**Results for films with (010) faces: ionisation energy, band gap and electron affinity**

We report the ionisation energy, band gap and electron affinity of 15 films with (010) faces. All values were computed with r2SCAN in VASP 6.6.1. The geometries come from an earlier relaxation with LDA.

```json
[
  {"crystal": "In3As2P(010)", "crystal structure": "Imm2", "film": "19.0 Å", "ionisation energy (eV)": 5.15, "band gap (eV)": 1.0, "electron affinity (eV)": 4.11},
  {"crystal": "CdSb(010)", "crystal structure": "Pbca", "film": "8.2 Å", "ionisation energy (eV)": 4.63, "band gap (eV)": 0.9, "electron affinity (eV)": 3.75},
  {"crystal": "TiO2(010)", "crystal structure": "Pnma", "film": "9.2 Å", "ionisation energy (eV)": 7.66, "band gap (eV)": 3.5, "electron affinity (eV)": 4.13},
  {"crystal": "Ge5Te4S(010)", "crystal structure": "Cm", "film": "8.1 Å", "ionisation energy (eV)": 4.72, "band gap (eV)": 0.7, "electron affinity (eV)": 3.99},
  {"crystal": "AlGa4As5(010)", "crystal structure": "Cm", "film": "4.0 Å", "ionisation energy (eV)": 5.53, "band gap (eV)": 1.9, "electron affinity (eV)": 3.64},
  {"crystal": "V2O5(010)", "crystal structure": "Pmmn", "film": "17.4 Å", "ionisation energy (eV)": 6.50, "band gap (eV)": 0.8, "electron affinity (eV)": 5.73},
  {"crystal": "Sc2GeTe3Se(010)", "crystal structure": "Imm2", "film": "5.7 Å", "ionisation energy (eV)": 4.55, "band gap (eV)": 0.5, "electron affinity (eV)": 4.06},
  {"crystal": "BiSeI(010)", "crystal structure": "Pnma", "film": "8.4 Å", "ionisation energy (eV)": 6.09, "band gap (eV)": 2.0, "electron affinity (eV)": 4.09},
  {"crystal": "Sc2AlIn3N6(010)", "crystal structure": "C2/m", "film": "9.5 Å", "ionisation energy (eV)": 4.09, "band gap (eV)": 0.9, "electron affinity (eV)": 3.21},
  {"crystal": "GaAl3As4(010)", "crystal structure": "Cm", "film": "8.0 Å", "ionisation energy (eV)": 5.72, "band gap (eV)": 2.0, "electron affinity (eV)": 3.76},
  {"crystal": "GaIn2AsP2(010)", "crystal structure": "Imm2", "film": "6.1 Å", "ionisation energy (eV)": 5.03, "band gap (eV)": 0.6, "electron affinity (eV)": 4.40},
  {"crystal": "Ta2O5(010)", "crystal structure": "Cmmm", "film": "19.3 Å", "ionisation energy (eV)": 5.84, "band gap (eV)": 1.4, "electron affinity (eV)": 4.47},
  {"crystal": "ZnCd2Hg3Te6(010)", "crystal structure": "Cm", "film": "6.7 Å", "ionisation energy (eV)": 5.38, "band gap (eV)": 1.8, "electron affinity (eV)": 3.58},
  {"crystal": "Sb4Te3S3(010)", "crystal structure": "C2/m", "film": "4.1 Å", "ionisation energy (eV)": 5.04, "band gap (eV)": 1.5, "electron affinity (eV)": 3.52},
  {"crystal": "GaAlAs2(010)", "crystal structure": "Cm", "film": "9.9 Å", "ionisation energy (eV)": 5.54, "band gap (eV)": 1.7, "electron affinity (eV)": 3.84}
]
```

Among these crystals, the band gap is largest for TiO2(010) (3.5 eV). It is smallest for Sc2GeTe3Se(010) (0.5 eV). We observe a positive trend between the band gap and the ionisation energy. Exceptions may occur. The trend does not hold for ZnCd2Hg3Te6(010) and V2O5(010). ZnCd2Hg3Te6(010) has a band gap of 1.8 eV, which is larger than the 0.8 eV of V2O5(010). Its ionisation energy of 5.38 eV is still lower than the 6.50 eV of V2O5(010). We separate the 3 crystals that contain indium from the rest. Their mean band gap is 0.8 eV, against 1.6 eV for the others.